Table of maximum shift of a host atom, maximum gap near the Fermi level and defect formation energy for point defects in crystals that contain gallium

For 8 point defects in crystals that contain gallium, the maximum shift of a host atom, maximum gap near the Fermi level and defect formation energy were calculated with PBEsol, using the unnamed code, and are given below.

\begin{tabular}{lrrrrr}
\hline
crystal & crystal structure & defect & max. shift of a host atom (Å) & max. gap near the Fermi level (eV) & defect formation energy (eV) \\
\hline
Al2Ga2GeO8 & C2/m & O vacancy (next to 2 Al and 1 Ge), cell of 38 atoms & 0.215 & 2.215 & 5.2 \\
AlGa2InO6 & Cm & O vacancy (next to 1 Al, 2 Ga and 1 In), cell of 29 atoms & 0.525 & 1.837 & 3.7 \\
AlGaIn2O6 & P-6m2 & Li interstitial, cell of 31 atoms & 0.146 & 1.683 & 0.4 \\
LuGaO3 & C2/m & Ga interstitial, cell of 31 atoms & 1.306 & 1.502 & 2.6 \\
Ga3In2P3S3 & Pmm2 & S interstitial, cell of 34 atoms & 1.375 & 1.246 & 0.5 \\
Ga2InP3 & I-4m2 & O interstitial, cell of 31 atoms & 0.470 & 1.124 & -1.4 \\
Al4Ga3AsP6 & R3m & Al-on-Ga antisite (next to 1 As and 3 P), cell of 42 atoms & 0.005 & 1.031 & -0.3 \\
GaIn2P3 & P3m1 & Ga-on-In antisite (site 1 of 4), cell of 36 atoms & 0.168 & 0.603 & -0.4 \\
\hline
\end{tabular}

The calculated maximum gap near the Fermi level was largest for the O vacancy in Al2Ga2GeO8 (2.215 eV) and smallest for the Ga-on-In antisite in GaIn2P3 (0.603 eV). Crystals with a larger maximum gap near the Fermi level mostly had a higher defect formation energy as well. The tendency did not hold for the Li interstitial in AlGaIn2O6 and the Ga interstitial in LuGaO3. The Li interstitial in AlGaIn2O6 had a maximum gap near the Fermi level of 1.683 eV and a defect formation energy of 0.4 eV, while the Ga interstitial in LuGaO3 had 1.502 eV and 2.6 eV, so the larger maximum gap near the Fermi level came with the lower defect formation energy. Averaged over the 4 crystals that contain oxygen, the maximum gap near the Fermi level was 1.809 eV. For the rest it was 1.001 eV. Only neutral defects were considered, and their energies assumed exchange of atoms with the pure elements.